**Bulk modulus, Young's modulus, minimum direct gap and density for a set of crystals that contain phosphorus**

The table below lists the bulk modulus, Young's modulus, minimum direct gap and density of 11 crystals that contain phosphorus, all calculated with r2SCAN in GPAW.

| crystal | structure | bulk modulus (GPa) | Young's modulus (GPa) | minimum direct gap (eV) | density (g/cm³) |
|---|---|---|---|---|---|
| CdSnP2 | I-42d | 66 | 82.25 | 0.79 | 4.8 |
| In2AsP | Pmn2_1 | 64 | 82.25 | 0.51 | 5.2 |
| InP | zinc blende | 69 | 88.98 | 1.03 | 4.7 |
| MgGeP2 | I-42d | 72 | 90.22 | 1.74 | 3.0 |
| Al4SbP3 | P-43m | 79 | 114.50 | 0.93 | 3.0 |
| Al3As2P | I-4m2 | 82 | 118.51 | 2.20 | 3.3 |
| LiZnP | half-Heusler | 69 | 133.67 | 2.16 | 3.7 |
| ZnGeP2 | I-42d | 86 | 137.22 | 1.63 | 4.2 |
| GaP | Pa-3 | 85 | 150.58 | 0.54 | 4.4 |
| PtP2 | Pa-3 | 192 | 322.60 | 1.70 | 9.1 |
| B2AsP | P-4m2 | 156 | 347.39 | 1.49 | 4.2 |

Crystals with a higher bulk modulus tend to have a higher Young's modulus as well, although the trend is not without exceptions. The trend does not hold for Al4SbP3 and LiZnP. With 79 GPa, Al4SbP3 has the higher bulk modulus (against 69 GPa for LiZnP), but its Young's modulus is lower: 114.50 GPa against 133.67 GPa.